**Point defects in crystals that contain strontium: calculated gap between filled and empty levels and distance to the site's neighbours**

For 15 point defects in crystals that contain strontium we collect here the gap between filled and empty levels and distance to the site's neighbours, obtained from calculations with r2SCAN in the unnamed code.

| crystal | crystal structure | defect | gap between filled and empty levels (eV) | mean distance to neighbours (Å) |
|---|---|---|---|---|
| SrN6 | Fddd | Si-doped, cell of 42 atoms | 0.99 | 1.6479 |
| SrNi4O8 | R-3m | Pd-doped, cell of 26 atoms | 0.00 | 1.9768 |
| Sr2TaGaO6 | I4/m | N-doped, cell of 30 atoms | 0.61 | 2.0205 |
| SrRuTeO6 | P312 | F-doped, cell of 27 atoms | 0.34 | 2.1837 |
| Sr2TaAlO6 | Fm-3m | S-doped, cell of 40 atoms | 3.60 | 2.2455 |
| Sr3LiSbO6 | R-3c | Zn-doped, cell of 44 atoms | 0.00 | 2.2775 |
| SrAl4O7 | C2/c | Se-doped, cell of 24 atoms | 3.86 | 2.3726 |
| SrO2 | Cmcm | Y-doped, cell of 36 atoms | 1.55 | 2.3836 |
| Sr2TiO4 | I4/mmm | Se-doped, cell of 35 atoms | 1.88 | 2.4003 |
| SrZrO3 | Pnma | Se-doped, cell of 40 atoms | 3.43 | 2.5032 |
| Sr3SiO | Pnma | S-doped, cell of 40 atoms | 0.83 | 2.8075 |
| SrCd2AsP | P4mm | 25% Ag | 0.00 | 2.8908 |
| Sr2ZnSb2 | Ibam | Te-doped, cell of 30 atoms | 0.00 | 2.9506 |
| Ba3SrTa2O9 | P6_3/m | Cl-doped, cell of 30 atoms | 0.69 | 3.0640 |
| Sr3BPO3 | P6_3/mmc | 12.5% S | 0.00 | 3.3229 |

Knowing the gap between filled and empty levels of a crystal here tells us little about its distance to the site's neighbours, since the two do not appear to be related in any clear way. The distance to the site's neighbours is largest for Sr3BPO3 with 12.5% S (3.3229 Å) and smallest for Si-doped SrN6 (1.6479 Å).